# Maximum gap near the Fermi level and change in volume per atom in point defects in crystals that contain oxygen

Below are 10 point defects in crystals that contain oxygen. For each, the table gives maximum gap near the Fermi level and change in volume per atom, calculated with r2SCAN+D3(BJ)-ATM in the unnamed code.

\begin{tabular}{lrrrr}
\hline
crystal & crystal structure & defect & max. gap near the Fermi level (eV) & change in volume (\%) \\
\hline
MgO2 & Pa-3 & Li-doped, cell of 48 atoms & 4.5 & -0.090 \\
SnO2 & rutile & 6.25\% Se & 0.9 & 5.926 \\
ZnO & R3m & 6.25\% N & 1.0 & -0.121 \\
LaGaO3 & R-3c & Hg-doped, cell of 30 atoms & 3.0 & 4.750 \\
In2O3 & R-3c & Se-doped, cell of 40 atoms & 1.5 & 1.197 \\
LaY3O6 & P3m1 & Lu-doped, cell of 40 atoms & 4.5 & -0.360 \\
MgO & rock salt & Se-doped, cell of 54 atoms & 1.9 & 2.728 \\
ZnGeO3 & R3c & Cd-doped, cell of 40 atoms & 2.4 & 1.267 \\
Cu2O & Pn-3m & 6.25\% Be & 0.6 & -2.634 \\
SrTiO3 & I4/mcm & Mg-doped, cell of 40 atoms & 2.3 & 1.135 \\
\hline
\end{tabular}

No clear link between maximum gap near the Fermi level and change in volume per atom appears here.